Films with (001) faces compared by electron affinity, mean nearest-neighbour distance and ionisation energy

For 8 films with (001) faces, the electron affinity, mean nearest-neighbour distance and ionisation energy given here were calculated with r2SCAN, using GPAW.

\begin{tabular}{lrrrrr}
\hline
crystal & crystal structure & film & electron affinity (eV) & mean nearest-neighbour distance (Å) & ionisation energy (eV) \\
\hline
CaC2(001) & I4/mmm & 9.5 Å & 4.178 & 1.689 & 6.31 \\
AgCl(001) & rock salt & 10.9 Å & 4.151 & 2.752 & 5.77 \\
SnSe(001) & rock salt & 6.0 Å & 3.204 & 2.684 & 4.40 \\
MgSe(001) & rock salt & 8.2 Å & 3.064 & 2.679 & 5.61 \\
MgS(001) & rock salt & 12.9 Å & 2.307 & 2.564 & 5.75 \\
BaS(001) & rock salt & 9.6 Å & 1.852 & 3.170 & 4.37 \\
BaCl2(001) & Pnma & 9.4 Å & 1.226 & 3.068 & 7.19 \\
NaCl(001) & rock salt & 14.0 Å & 1.116 & 2.786 & 7.04 \\
\hline
\end{tabular}

The electron affinity and the mean nearest-neighbour distance tend to move in opposite directions: where the electron affinity is larger, the mean nearest-neighbour distance is mostly smaller. The tendency does not hold for AgCl(001) and MgS(001). With an electron affinity of 4.151 eV, AgCl(001) exceeds MgS(001) (2.307 eV) in this respect, but its mean nearest-neighbour distance of 2.752 Å is larger than that of MgS(001), which is 2.564 Å.